Calculated ionisation energy, electron affinity and minimum direct gap across films with (11-20) faces

Below are 11 films with (11-20) faces. For each one the table gives the ionisation energy, electron affinity and minimum direct gap, as calculated with r2SCAN+D4 in VASP 6.6.1. Structure relaxation was done separately, with PBE, ahead of the calculations reported here.

| crystal | crystal structure | film | ionisation energy (eV) | electron affinity (eV) | minimum direct gap (eV) |
|---|---|---|---|---|---|
| GaInSb2(11-20) | P3m1 | 6.8 Å | 5.11 | 4.37 | 1.2 |
| LiGaSe2(11-20) | – | 8 Å, Se at the surface | 6.04 | 4.32 | 1.7 |
| Mg3ZnO4(11-20) | P3m1 | 8.2 Å | 5.68 | 2.90 | 2.8 |
| Ga2InSb2As(11-20) | P3m1 | 6.6 Å | 4.99 | 4.46 | 0.8 |
| Ga3Sb2As(11-20) | P3m1 | 4.3 Å | 5.19 | 3.87 | 1.6 |
| Si3C(11-20) | P3m1 | 6.8 Å | 4.85 | 4.52 | 0.7 |
| LiCl(11-20) | wurtzite | 5.9 Å | 7.79 | 1.19 | 6.6 |
| HgCdSe2(11-20) | P3m1 | 8.8 Å | 5.92 | 4.57 | 1.4 |
| MgCd2Te3(11-20) | P3m1 | 9.3 Å | 5.77 | 3.65 | 2.1 |
| GaInAsP(11-20) | P3m1 | 8.3 Å | 5.51 | 3.80 | 1.7 |
| Cd2SeS(11-20) | P3m1 | 8.6 Å | 6.27 | 4.19 | 2.1 |

In most cases, the crystals with a larger minimum direct gap show a smaller electron affinity. Counterexample: HgCdSe2(11-20), minimum direct gap 1.4 eV, electron affinity 4.57 eV, against Ga2InSb2As(11-20), minimum direct gap 0.8 eV, electron affinity 4.46 eV. The minimum direct gap is larger for HgCdSe2(11-20), the electron affinity larger. The table spans minimum direct gap values from 0.7 eV for Si3C(11-20) up to 6.6 eV for LiCl(11-20).